Calculated Poisson's ratio, elastic constant C33, heat capacity at 300 K and elastic constant C13 for crystals that contain arsenic

The 7 crystals that contain arsenic in the table come with their Poisson's ratio, elastic constant C33, heat capacity at 300 K and elastic constant C13. These are PET-OMAD-S results from UPET 0.3.1.

<table>
<tr><th>crystal</th><th>Poisson's ratio</th><th>C33 (GPa)</th><th>isobaric heat capacity at 300 K (J/(K·mol of atoms))</th><th>C13 (GPa)</th></tr>
<tr><td>Ga2AsP (I-42d)</td><td>0.256</td><td>108</td><td>22.7</td><td>52.77</td></tr>
<tr><td>Al3GaAs3P (R3m)</td><td>0.273</td><td>136</td><td>22.2</td><td>36.69</td></tr>
<tr><td>NbAs (I4_1md)</td><td>0.291</td><td>195</td><td>23.3</td><td>110.99</td></tr>
<tr><td>In2SbAs (P-4m2)</td><td>0.293</td><td>64</td><td>24.1</td><td>36.16</td></tr>
<tr><td>In2AsP (P-4m2)</td><td>0.294</td><td>83</td><td>23.3</td><td>47.06</td></tr>
<tr><td>CaNi2As2 (I4/mmm)</td><td>0.328</td><td>135</td><td>24.5</td><td>69.61</td></tr>
<tr><td>BiAsO4 (I4_1/a)</td><td>0.350</td><td>174</td><td>19.6</td><td>92.07</td></tr>
</table>

The elastic constant C33 ranges from 64 GPa for In2SbAs to 195 GPa for NbAs. A higher elastic constant C13 mostly goes with a higher elastic constant C33 here. Ga2AsP breaks the pattern when set beside Al3GaAs3P. Its elastic constant C13 is higher (52.77 GPa against 36.69 GPa). Its elastic constant C33, however, is lower (108 GPa against 136 GPa). Compare Al3GaAs3P and In2SbAs. The elastic constant C13 is almost equal (36.69 GPa and 36.16 GPa). The elastic constant C33 is clearly different (136 GPa and 64 GPa).